The table below lists the longitudinal speed of sound, minimum optical phonon frequency and shear modulus of 8 crystals that contain titanium, as calculated with PET-OMat-S in UPET.

```
crystal	longitudinal speed of sound (km/s)	min. optical phonon at Γ (cm⁻¹)	shear modulus (GPa)
LiTi2 (P6_3/mmc)	5.78	121.7	32.57
TiAgPt2 (P-6m2)	3.72	49.3	40.83
TiTaSi2 (Pmm2)	4.93	98.8	47.56
Ti3NiSi8 (Cmmm)	7.77	40.2	79.67
Ti2Nb3N5 (I4/mmm)	7.93	77.7	119.59
TiTa4NbC4 (C2/m)	5.96	92.0	133.28
ZrTi2N3 (Immm)	8.45	161.5	135.93
Ti6CN5 (C2/m)	9.67	182.8	166.41
```

As a rule, though not without exceptions, the crystals with the higher shear modulus are also those with the higher longitudinal speed of sound. The tendency is not followed by TiAgPt2 and LiTi2. Here TiAgPt2 has the higher shear modulus, 40.83 GPa compared with 32.57 GPa, while its longitudinal speed of sound of 3.72 km/s is lower than the value of 5.78 km/s for LiTi2. The highest longitudinal speed of sound in the table belongs to Ti6CN5 (9.67 km/s). The lowest belongs to TiAgPt2 (3.72 km/s).